Listed below are 11 crystals of three elements together with their formation energy, mean nearest-neighbour distance and density. These quantities were computed with LDA, and the calculations were run in VASP. The column for mean atomic mass is derived from the composition of each crystal rather than from the calculations.

```
crystal           formation energy (eV/atom)  mean nearest-neighbour distance (Å)  mean atomic mass (u)  density (g/cm³)
KYTe2 (R-3m)                           −1.43                                3.134                    96              4.8
NiPdGe2 (Pmc2_1)                       −0.44                                2.376                    78              9.1
Si7SnC8 (F-43m)                        −0.07                                1.893                    26              3.9
Y2CF (R-3m)                            −1.73                                2.439                    52              5.7
ZrTiGe (R3m)                           −0.27                                2.529                    71              6.1
InAg2Sb (Pmm2)                          0.11                                2.866                   113              9.1
ZrNb4N5 (I4/mmm)                       −1.58                                2.167                    53              8.3
In2Ni6C (Fm-3m)                        −0.19                                2.045                    66              9.7
B2SbP (R3m)                             0.13                                2.017                    44              5.0
FeHO2 (Pmn2_1)                         −1.55                                1.355                    22              5.6
MgCdSe2 (P3m1)                         −0.89                                2.566                    74              4.6
```

A higher mean atomic mass is, for the most part, accompanied by a larger mean nearest-neighbour distance. One deviation concerns NiPdGe2 and ZrTiGe. The mean atomic mass is higher for NiPdGe2, at 78 u against 71 u, but the mean nearest-neighbour distance of NiPdGe2, 2.376 Å, is smaller than that of ZrTiGe, 2.529 Å. Among the crystals in the table, KYTe2 has the largest mean nearest-neighbour distance, at 3.134 Å, and FeHO2 has the smallest mean nearest-neighbour distance, at 1.355 Å.